**Results for crystals of space group I4mm that contain oxygen, density of states near the Fermi level, formation energy, mean nearest-neighbour distance and density**

The table lists the density of states near the Fermi level, formation energy, mean nearest-neighbour distance and density of 9 crystals of space group I4mm that contain oxygen. All values were calculated with PBEsol in VASP.

```json
[
  {"crystal": "SnPbTeO2", "DOS within 0.2 eV of the Fermi level (states/eV per atom)": 0.296, "formation energy (eV/atom)": -0.941, "mean nearest-neighbour distance (Å)": 2.42, "density (g/cm³)": 8.379},
  {"crystal": "ZrNbPb2O6", "DOS within 0.2 eV of the Fermi level (states/eV per atom)": 0.372, "formation energy (eV/atom)": -2.310, "mean nearest-neighbour distance (Å)": 2.13, "density (g/cm³)": 8.343},
  {"crystal": "SnPbSeO2", "DOS within 0.2 eV of the Fermi level (states/eV per atom)": 0.411, "formation energy (eV/atom)": -0.951, "mean nearest-neighbour distance (Å)": 2.38, "density (g/cm³)": 8.301},
  {"crystal": "BaHfCuO4", "DOS within 0.2 eV of the Fermi level (states/eV per atom)": 0.102, "formation energy (eV/atom)": -2.379, "mean nearest-neighbour distance (Å)": 2.08, "density (g/cm³)": 8.001},
  {"crystal": "CdCu2SnO4", "DOS within 0.2 eV of the Fermi level (states/eV per atom)": 0.391, "formation energy (eV/atom)": -0.782, "mean nearest-neighbour distance (Å)": 2.05, "density (g/cm³)": 7.109},
  {"crystal": "CaGdCuO4", "DOS within 0.2 eV of the Fermi level (states/eV per atom)": 0.259, "formation energy (eV/atom)": -2.332, "mean nearest-neighbour distance (Å)": 2.01, "density (g/cm³)": 6.586},
  {"crystal": "CaCuSnO4", "DOS within 0.2 eV of the Fermi level (states/eV per atom)": 0.106, "formation energy (eV/atom)": -1.642, "mean nearest-neighbour distance (Å)": 2.04, "density (g/cm³)": 5.827},
  {"crystal": "SrCaRuO4", "DOS within 0.2 eV of the Fermi level (states/eV per atom)": 0.448, "formation energy (eV/atom)": -2.210, "mean nearest-neighbour distance (Å)": 2.06, "density (g/cm³)": 5.418},
  {"crystal": "LaMgTiO4", "DOS within 0.2 eV of the Fermi level (states/eV per atom)": 0.251, "formation energy (eV/atom)": -2.685, "mean nearest-neighbour distance (Å)": 1.92, "density (g/cm³)": 5.394}
]
```

In most cases, a larger mean nearest-neighbour distance goes with a higher density. Exceptions may occur. SrCaRuO4 is an exception. Its mean nearest-neighbour distance is larger than that of CaGdCuO4 (2.06 Å against 2.01 Å). Yet its density, 5.418 g/cm³, is lower than that of CaGdCuO4, 6.586 g/cm³. The mean nearest-neighbour distance ranges from 1.92 Å for LaMgTiO4 to 2.42 Å for SnPbTeO2.